**Calculated shear modulus, longitudinal speed of sound and elastic constant C44 for crystals that contain sulfur**

Each row is one of 14 crystals that contain sulfur. The columns give the shear modulus, longitudinal speed of sound and elastic constant C44. These are calculated values (MACE-MPA-0, MACE 0.3.16).

```
crystal      structure  shear modulus (GPa)  longitudinal speed of sound (km/s)  C44 (GPa)
LiY3Se2S3        P-62m                 4.99                                4.07        2.8
RbPt2S3           R-3m                12.88                                2.74        5.7
MgHg3S3O          P3m1                12.67                                3.33       12.0
MgZnCd2S4         P3m1                17.84                                4.52       14.7
ZnHg3S4         P6_3mc                17.25                                3.37       14.9
LaTlS2            R-3m                20.03                                3.41       18.0
CeS          rock salt                44.07                                4.60       24.9
MnCdS2            R-3m                26.23                                4.67       25.2
AlAgS2           I-42d                18.18                                4.69       25.4
Mg2Cd4Se3S3      P-3m1                27.93                                4.31       26.0
Sn3PbS4           R-3m                21.87                                3.87       34.7
Cr4AlAuS8        F-43m                32.61                                5.47       40.2
BaTiSO2         P4/mmm                61.90                                6.22       51.2
FeCo4CuS8        F-43m                57.60                                6.48       52.0
```

Compare the elastic constant C44 and shear modulus columns. Mostly, where the elastic constant C44 is higher, the shear modulus is higher too. The trend is not strict. For Sn3PbS4 the elastic constant C44 is 34.7 GPa, for CeS it is 24.9 GPa. So Sn3PbS4 has the higher elastic constant C44. But the shear modulus of Sn3PbS4 (21.87 GPa) is lower than that of CeS (44.07 GPa). Of all crystals in the table, FeCo4CuS8 has the highest elastic constant C44 (52.0 GPa). LiY3Se2S3 has the lowest elastic constant C44 (2.8 GPa).